Calculations with PBEsol in GPAW 26.7.0 were carried out for 10 films with (001) faces, and the resulting mean nearest-neighbour distance, surface energy and work function are tabulated below.

```
crystal        crystal structure    film  mean nearest-neighbour distance (Å)  surface energy (J/m²)  work function (eV)
NiCu(001)                 P4/nmm  14.1 Å                                 2.45                    1.8                 4.7
TiGe2(001)                  Fddd   6.6 Å                                 2.64                    1.8                 4.1
NbGaSi2(001)                P2_1   5.0 Å                                 2.55                    1.1                 4.7
CoAs2(001)                P2_1/c   8.0 Å                                 2.26                    1.2                 5.0
PdF2(001)                 rutile   8.7 Å                                 2.03                    0.6                 5.5
In(001)                      fcc   7.0 Å                                 3.26                    0.4                 4.2
Fe(001)                      fcc   6.8 Å                                 2.42                    3.0                 4.9
TiTa2Si6(001)               C222   6.6 Å                                 2.57                    2.6                 4.2
CoNiSi2(001)                P2_1   8.8 Å                                 2.30                    1.5                 4.8
NaTl(001)                  Fd-3m   5.6 Å                                 3.24                    0.4                 2.9
```

The mean nearest-neighbour distance of NbGaSi2(001) (2.55 Å) is close to that of TiTa2Si6(001) (2.57 Å), while the surface energy differs markedly: 1.1 J/m² against 2.6 J/m². For these crystals, the surface energy shows no clear dependence on the mean nearest-neighbour distance.